**Minimum direct gaps for a set of crystals that contain phosphorus**

For 11 crystals that contain phosphorus, the minimum direct gaps were calculated with PBE0@PBE, using GPAW, and are given below. Structural relaxation had been done beforehand with PBEsol. The mean atomic mass was taken from the formula and was not calculated.

```
crystal     structure  mean atomic mass (u)  minimum direct gap (eV)
In2AsP          P-4m2                 83.88                      1.4
GaIn3P4         P-43m                 67.26                      2.3
Ga2InAsP2        Imm2                 65.19                      2.2
AlIn3P4          Pmm2                 61.92                      2.6
Ga2AsP          P-4m2                 61.34                      2.6
Al5InAs4P2       Pmm2                 50.95                      2.7
AlInP2            R3m                 50.94                      3.0
LiCdPO4          Pnma                 30.62                      5.9
NaPTeH2O3          Cm                 28.95                      4.7
AlBP2             R3m                 24.93                      3.0
AlBPN             R3m                 20.69                      3.1
```

The calculated minimum direct gap was largest for LiCdPO4 (5.9 eV) and smallest for In2AsP (1.4 eV). Crystals with a higher mean atomic mass mostly had a smaller minimum direct gap. The tendency did not hold for LiCdPO4 and AlBP2. LiCdPO4 had a mean atomic mass of 30.62 u and a minimum direct gap of 5.9 eV, while AlBP2 had 24.93 u and 3.0 eV, so the higher mean atomic mass came with the larger minimum direct gap.